# Computed formation energy and elastic constant C12 of crystals of space group P-3m1

The table below holds calculated values of formation energy and elastic constant C12 for 9 crystals of space group P-3m1. All of them come from PBEsol runs in the unnamed code.

| crystal | formation energy (eV/atom) | C12 (GPa) |
|---|---|---|
| SrPb2F6 | −2.8799 | 56.34 |
| Ti2RuC2N | −0.6897 | 232.91 |
| Ta2VC3 | −0.6046 | 166.34 |
| Zn2SnS3 | −0.5016 | 64.02 |
| WMoN2 | −0.4979 | 243.51 |
| NiPdSn2 | −0.4241 | 112.13 |
| LaGa2N3 | −0.3307 | 127.92 |
| HfMo2C3 | −0.3076 | 168.28 |
| VWC2 | −0.1377 | 150.28 |

SrPb2F6 shows the lowest formation energy, −2.8799 eV/atom, and VWC2 the highest, −0.1377 eV/atom. Sorting by the formation energy leaves the elastic constant C12 without any clear pattern. The formation energy barely separates Zn2SnS3 (−0.5016 eV/atom) from WMoN2 (−0.4979 eV/atom), while the elastic constant C12 does: 64.02 GPa against 243.51 GPa.